For 8 films that contain lead, the table gives the electron affinity, ionisation energy and band gap that GPAW yields at the HSE06@PBE level. The structures come from a prior relaxation with r2SCAN.

| crystal | crystal structure | film | electron affinity (eV) | ionisation energy (eV) | band gap (eV) |
|---|---|---|---|---|---|
| PbCl2(010) | Pnma | 6.7 Å | 4.2 | 7.97 | 3.73 |
| Li2GePbS4(100) | I-42m | 13.0 Å | 4.0 | 6.80 | 2.78 |
| CdPbSeS(11-20) | P3m1 | 8.1 Å | 3.8 | 5.87 | 2.11 |
| MgPb2Te2Se(110) | I4mm | 6.3 Å | 3.7 | 4.80 | 1.11 |
| PbHBrO(100) | Pnma | 10.9 Å | 3.5 | 7.28 | 3.79 |
| PbSnS2(010) | Amm2 | 4.1 Å | 3.4 | 5.47 | 2.07 |
| ZnPbS2(11-20) | R3m | 5.8 Å | 3.4 | 5.91 | 2.50 |
| PbF2(001) | P4_12_12 | 8.0 Å | 1.7 | 7.48 | 5.73 |

Sorting by the electron affinity leaves the ionisation energy without any clear pattern. The electron affinity ranges from 1.7 eV for PbF2(001) to 4.2 eV for PbCl2(010).